Below are 6 crystals of space group P-1 that contain oxygen. Their band gap, lattice parameter a and lattice parameter b come from calculations with PBE in SIESTA.

| crystal | band gap (eV) | a (Å) | b (Å) |
|---|---|---|---|
| Ta4S5O5 | 0.0 | 5.852 | 6.01 |
| Nb4S5O5 | 0.0 | 5.715 | 6.06 |
| TaNb2WO8 | 0.0 | 4.978 | 5.72 |
| Na2NiH4Se2O10 | 1.3 | 5.593 | 5.96 |
| CaGe2O5 | 2.2 | 5.510 | 5.65 |
| SrCaMg2O8 | 2.8 | 5.148 | 5.24 |

There is a trend in the table. Crystals with a larger band gap tend to have a smaller lattice parameter b. Na2NiH4Se2O10 does not fit the trend when compared with TaNb2WO8. It has the larger band gap of the two (1.3 eV and 0.0 eV). However, its lattice parameter b is larger (5.96 Å and 5.72 Å).